This table gives computed volume per atom, maximum zone-centre phonon frequency without LO shift and density for 13 crystals that contain sulfur. The calculations used SevenNet-l3i5 as implemented in SevenNet. The mean atomic mass follows from the composition. It is not an output of the calculations.

| crystal | volume per atom (Å³) | mean atomic mass (u) | max. phonon at Γ, no LO shift (cm⁻¹) | density (g/cm³) |
|---|---|---|---|---|
| Eu3Te2S (P-3m1) | 32.189 | 123.86 | 167 | 6.389 |
| CdHgTeS (P3m1) | 31.471 | 118.16 | 239 | 6.235 |
| CeS (rock salt) | 22.938 | 86.09 | 241 | 6.232 |
| Zn2Hg2SeS3 (P3m1) | 24.366 | 88.39 | 303 | 6.024 |
| Ba4NbSbS8 (C2/m) | 28.559 | 72.89 | 334 | 4.238 |
| Mg4SnTe2S3 (I4mm) | 22.991 | 56.73 | 347 | 4.097 |
| Zr3Hf2S10 (C2/m) | 19.709 | 63.42 | 357 | 5.343 |
| Sc2GaInS6 (P-3m1) | 22.887 | 46.68 | 390 | 3.387 |
| Al2Cu3S6 (R3) | 19.683 | 39.72 | 424 | 3.351 |
| La2TiFeS6 (Fm-3m) | 19.738 | 57.39 | 480 | 4.828 |
| MnCu2SiS4 (Pmn2_1) | 18.621 | 42.29 | 488 | 3.772 |
| Al2CuS2O2 (Imma) | 12.868 | 30.52 | 584 | 3.938 |
| KHf2AlS5O (Amm2) | 22.911 | 59.94 | 604 | 4.344 |

In most cases, the crystals with a higher density also have a higher mean atomic mass. La2TiFeS6 and Ba4NbSbS8 run against this trend. La2TiFeS6 has the higher density (4.828 g/cm³ against 4.238 g/cm³). Yet its mean atomic mass is lower (57.39 u against 72.89 u). Ba4NbSbS8 is less dense than La2TiFeS6 despite its heavier atoms. The reason is the volume per atom, which is 28.559 Å³ for Ba4NbSbS8 and 19.738 Å³ for La2TiFeS6. Since density is the mean atomic mass divided by this volume, the extra room outweighs the extra mass.